Band gap and Debye temperature across crystals of space group C2/m that contain silicon

This entry collects the band gap and Debye temperature of 8 crystals of space group C2/m that contain silicon. All values come from r2SCAN calculations run in the unnamed plane-wave code.

<table>
<tr><th>crystal</th><th>band gap (eV)</th><th>elastic Debye temperature (K)</th></tr>
<tr><td>SiC</td><td>0.56</td><td>1095.80</td></tr>
<tr><td>Si3GeO8</td><td>4.90</td><td>1061.68</td></tr>
<tr><td>NbWSi4</td><td>0.00</td><td>643.63</td></tr>
<tr><td>TaWSi4</td><td>0.00</td><td>592.96</td></tr>
<tr><td>Si3Ge</td><td>0.68</td><td>548.78</td></tr>
<tr><td>SiGe</td><td>0.74</td><td>475.72</td></tr>
<tr><td>Si3Sn</td><td>0.37</td><td>443.29</td></tr>
<tr><td>SiSn</td><td>0.57</td><td>335.81</td></tr>
</table>

Averaged over the 3 crystals that contain germanium, the band gap is 2.11 eV, against 0.30 eV for the rest. Across these crystals, knowing the Debye temperature says little about the band gap.